For 10 films with (010) faces, we worked out the band gap, electron affinity and ionisation energy. The method was optB86b-vdW, and the program was VASP. The table shows the values. The crystal structures were relaxed with PBEsol before these calculations.

```
crystal       crystal structure              film  band gap (eV)  electron affinity (eV)  ionisation energy (eV)
BaCSNCl(010)             P2_1/m             6.9 Å            3.7                    1.87                   5.522
CsHClF(010)                Ima2            10.3 Å            4.8                    1.90                   6.724
CsPbBr3(010)               Pnma             9.1 Å            3.2                    2.83                   6.009
Mg2SnS3(010)               Immm             5.5 Å            2.1                    2.90                   4.986
Mg2SeS(010)                Pmmn            16.0 Å            2.0                    3.13                   5.131
MgZnO2(010)              Pmc2_1             5.6 Å            2.0                    3.53                   5.572
SiGe3(010)                 Imm2  19.6 Å, H-capped            0.2                    4.18                   4.364
Ge2TeS(010)                  Cm            11.9 Å            0.7                    4.21                   4.927
Ga3InN4(010)                 Cm             8.2 Å            1.1                    4.66                   5.784
Ge2SiN4(010)             P2_1/m             7.6 Å            0.9                    5.16                   6.084
```

Of all the crystals, CsHClF(010) has the largest band gap (4.8 eV). SiGe3(010) has the smallest band gap (0.2 eV). Crystals with a larger band gap mostly have a smaller electron affinity. This is a trend, not a strict rule. The trend does not hold for Ga3InN4(010) and SiGe3(010). Ga3InN4(010) has a band gap of 1.1 eV and SiGe3(010) one of 0.2 eV. Still, the electron affinity of Ga3InN4(010) is larger: 4.66 eV against 4.18 eV. 3 crystals in the table contain germanium. Their mean band gap is 0.6 eV. The other crystals have a mean band gap of 2.7 eV.